### Crystals of four elements: calculated density of states near the Fermi level, degree of spin polarisation near the Fermi level and net spin moment per atom

I ran r2SCAN calculations in VASP for 15 crystals of four elements, and the table gives the density of states near the Fermi level, degree of spin polarisation near the Fermi level and net spin moment per atom that came out of them. Before these calculations, I relaxed the crystal structures with LDA. Unlike the other columns, the mean atomic mass follows from the formula alone.

```
crystal     structure  DOS within 0.2 eV of the Fermi level (states/eV per atom)  degree of spin polarisation (%)  mean atomic mass (u)  net moment per atom (μB)
MgMn2BiSb        P3m1                                                        0.8                                3                 92.98                      0.03
ZnCu2SnO4       P-3m1                                                        0.4                               69                 46.90                      0.07
Cs2TlNiF6       Fm-3m                                                        0.1                              100                 64.29                      0.10
HfTiVO6          P3m1                                                        0.3                              100                 41.48                      0.11
VCu2BrN2        P-6m2                                                        0.4                                7                 47.66                      0.14
ZrRuPb2O6        Pmm2                                                        0.2                               89                 70.27                      0.20
HfTiFe2O6          R3                                                        0.6                               18                 43.40                      0.31
Ca2FeCoO6       Fm-3m                                                        0.4                               66                 29.09                      0.57
FeCoPb2O6       Fm-3m                                                        0.5                               31                 62.52                      0.60
Ba2FeCoO6       Fm-3m                                                        0.4                               60                 48.54                      0.69
Fe2Ni4SiGe     P4/mmm                                                        0.6                               38                 55.90                      0.90
Mn2Co4GeSb       R-3m                                                        0.2                               99                 67.50                      1.37
Mn6ZnGaN2       Fm-3m                                                        0.7                               23                 49.27                      1.68
MnFeNiPt         Cmmm                                                        0.5                               13                 91.14                      1.82
Fe4CoNiPd2        R3m                                                        0.9                               74                 69.23                      1.88
```

As a tendency, the degree of spin polarisation near the Fermi level falls as the density of states near the Fermi level rises in this table. Compare Fe4CoNiPd2 with VCu2BrN2. Although Fe4CoNiPd2 has the higher density of states near the Fermi level, 0.9 states/eV per atom against 0.4 states/eV per atom, its degree of spin polarisation near the Fermi level of 74 % is higher than that of VCu2BrN2, 7 %.

Keep in mind that some of these crystals exist only on paper, and that these calculations do not show whether all of them can be made.